Longitudinal speed of sound, density of states near the Fermi level and shear modulus across crystals of space group Pm-3m

The numbers below are calculated, not measured. They give longitudinal speed of sound, density of states near the Fermi level and shear modulus for 9 crystals of space group Pm-3m, from PBEsol runs in Quantum ESPRESSO.

| crystal | longitudinal speed of sound (km/s) | DOS within 0.2 eV of the Fermi level (states/eV per atom) | shear modulus (GPa) |
|---|---|---|---|
| La3AlP | 4.374 | 0.652 | 28.60 |
| Sc3AlPb | 4.402 | 0.452 | 31.30 |
| HfTi3CN3 | 8.502 | 0.339 | 204.91 |
| Mg3GaC | 6.488 | 0.333 | 46.26 |
| GaIn3N4 | 6.321 | 0.225 | 107.18 |
| Ti4C3N | 10.385 | 0.221 | 208.05 |
| Ti3TaC4 | 8.618 | 0.220 | 205.49 |
| Zr3TaC4 | 7.778 | 0.205 | 190.93 |
| Hf3TaC4 | 6.456 | 0.180 | 208.83 |

There is a rough trend. A higher shear modulus mostly comes with a higher longitudinal speed of sound. It doesn't hold for every pair. Hf3TaC4 has a shear modulus of 208.83 GPa and HfTi3CN3 one of 204.91 GPa. Still, the longitudinal speed of sound of Hf3TaC4 (6.456 km/s) is lower than that of HfTi3CN3 (8.502 km/s). For longitudinal speed of sound, Ti4C3N is at the top with 10.385 km/s. La3AlP is at the bottom with 4.374 km/s.